For 8 crystals with the Heusler structure, I calculated the Fermi velocity, density, lattice parameter a and density of states near the Fermi level with PBEsol in GPAW 26.7.0, and the results are in the table below.

| crystal | mean Fermi velocity (×10⁵ m/s) | density (g/cm³) | a (Å) | DOS within 0.2 eV of the Fermi level (states/eV per atom) |
|---|---|---|---|---|
| LiInAg2 | 12.7 | 8.1 | 6.50 | 0.27 |
| LiGaAg2 | 12.3 | 7.9 | 6.25 | 0.27 |
| LiAlAg2 | 12.2 | 6.8 | 6.25 | 0.27 |
| LiCdAg2 | 11.9 | 8.3 | 6.46 | 0.30 |
| LiAl2Pd | 10.7 | 5.0 | 6.06 | 0.22 |
| GaCu2Ir | 6.8 | 12.6 | 5.90 | 0.45 |
| LiIn2Ru | 6.5 | 8.5 | 6.42 | 0.49 |
| FePd2Rh | 2.5 | 11.0 | 6.08 | 1.37 |

On the whole, the density rises with the density of states near the Fermi level in this table. LiIn2Ru and GaCu2Ir go the other way. The density of states near the Fermi level is 0.49 states/eV per atom for LiIn2Ru and 0.45 states/eV per atom for GaCu2Ir, so higher for LiIn2Ru, but the density of LiIn2Ru is lower, 8.5 g/cm³ against 12.6 g/cm³. The highest density of states near the Fermi level belongs to FePd2Rh (1.37 states/eV per atom), while LiAl2Pd has the lowest (0.22 states/eV per atom). On average, the density of states near the Fermi level is 0.28 states/eV per atom for the 4 crystals that contain silver and 0.63 states/eV per atom for the others.